Screening of crystals that contain phosphorus: density of states near the Fermi level, volume per atom and density

Listed below are the density of states near the Fermi level, volume per atom and density of 11 crystals that contain phosphorus, as obtained from calculations at the PBE level with GPAW. The mean atomic mass is determined by the formula of each crystal and is therefore independent of the calculations.

| crystal | structure | DOS within 0.2 eV of the Fermi level (states/eV per atom) | volume per atom (Å³) | mean atomic mass (u) | density (g/cm³) |
|---|---|---|---|---|---|
| Rb4CuPBr3 | P-6m2 | 0.234 | 42.32 | 75 | 2.947 |
| Y2PTe2S | P-3m1 | 0.951 | 24.51 | 83 | 5.602 |
| BaCuP | P6_3/mmc | 0.152 | 23.85 | 77 | 5.381 |
| LiLaPbP2 | Pmmm | 0.297 | 22.21 | 83 | 6.206 |
| ZnSiAsP | R3m | 0.276 | 21.01 | 50 | 3.939 |
| BeGeAsP | R3m | 0.081 | 19.04 | 47 | 4.089 |
| Ta2NbP3 | P-6m2 | 0.173 | 15.98 | 91 | 9.483 |
| ReP2 | P6_3/mmc | 0.452 | 15.91 | 83 | 8.634 |
| Ru2P3 | P6_3/mmc | 0.679 | 15.41 | 59 | 6.361 |
| MoP2 | P6/mmm | 0.640 | 14.02 | 53 | 6.234 |
| Ni2P | antifluorite | 0.843 | 12.12 | 49 | 6.775 |

With a density of 9.483 g/cm³, Ta2NbP3 stands at the top of the set. Rb4CuPBr3 stands at the bottom, with 2.947 g/cm³. Crystals with a larger volume per atom tend to have a lower density, although the trend is not without exceptions. An exception is Y2PTe2S. Its volume per atom (24.51 Å³) is larger than that of ZnSiAsP (21.01 Å³), yet its density, 5.602 g/cm³, is higher than the 3.939 g/cm³ of ZnSiAsP. The higher density of Y2PTe2S despite its larger volume per atom is explained by its heavier atoms: the mean atomic mass is 83 u, compared with 50 u for ZnSiAsP.